Calculated formation energy, volume per atom and density for crystals of three elements

The table lists formation energy, volume per atom and density for 9 crystals of three elements, calculated with PBE in the unnamed plane-wave code.

```
crystal           formation energy (eV/atom)  volume per atom (Å³)  density (g/cm³)
AlAg6Bi (Pmm2)                          0.01                 19.27             9.52
TaWC2 (P4/mmm)                         -0.21                 10.84            14.89
LaInPb (I4_1md)                        -0.35                 32.61             7.82
V5Mn5Si6 (P31m)                        -0.44                 12.49             5.80
Ta6C2N (P312)                          -0.72                 13.77            15.06
Lu2Ni3Si5 (Ibam)                       -0.74                 14.69             7.53
TaNb4N5 (I4/mmm)                       -0.95                 10.83             9.54
Li2PdO2 (C2/m)                         -1.14                 10.56             4.79
LiHF2 (R-3m)                           -2.32                  8.89             2.15
```

Where the volume per atom is larger, the formation energy is mostly higher as well. The trend does not hold for Lu2Ni3Si5 and TaWC2. Lu2Ni3Si5 has the larger volume per atom, 14.69 Å³ against 10.84 Å³, but its formation energy is lower, -0.74 eV/atom against -0.21 eV/atom.